The net spin moments per atom of crystals that contain silver, calculated

Calculated values of net spin moments per atom follow for 16 crystals that contain silver. Method: PBE. Program: FLEUR. Relaxation of the structures was done first, with PBEsol. The column of mean atomic mass needs no calculation, only the formula.

| crystal | structure | net moment per atom (μB) | mean atomic mass (u) |
|---|---|---|---|
| AlCoCuAg | I-4m2 | 0.000 | 64.3 |
| Al2CoAg | P4/mmm | 0.129 | 55.2 |
| NiAg | Cmmm | 0.130 | 83.3 |
| LiNi3AgSbO8 | R3m | 0.214 | 38.6 |
| AgRh | P4/mmm | 0.280 | 105.4 |
| ErCoAgB2 | I-4m2 | 0.498 | 71.1 |
| Co2CuAg3 | P2/m | 0.561 | 84.2 |
| Cr2AgTe4 | spinel | 0.776 | 103.2 |
| CoAg | Cmmm | 0.848 | 83.4 |
| Co4Ag3Pd | R-3m | 0.902 | 83.2 |
| Co2AgPd | P2/m | 0.959 | 83.0 |
| Co4AgPd3 | R-3m | 0.987 | 82.9 |
| EuAg4Au | Cmmm | 1.187 | 130.1 |
| Co6Ag | P-3m1 | 1.373 | 65.9 |
| Mn3Zn2Ag | Cmmm | 1.625 | 67.2 |
| Fe3Ag | Cu3Au type | 1.881 | 68.9 |

Knowing the mean atomic mass of a crystal in this table says little about its net spin moment per atom. Fe3Ag has the largest net spin moment per atom in the table, at 1.881 μB, and AlCoCuAg the smallest, at 0.000 μB. The mean atomic mass hardly differs between NiAg and Co2AgPd, 83.3 u and 83.0 u. Their net spin moment per atom does: 0.130 μB and 0.959 μB.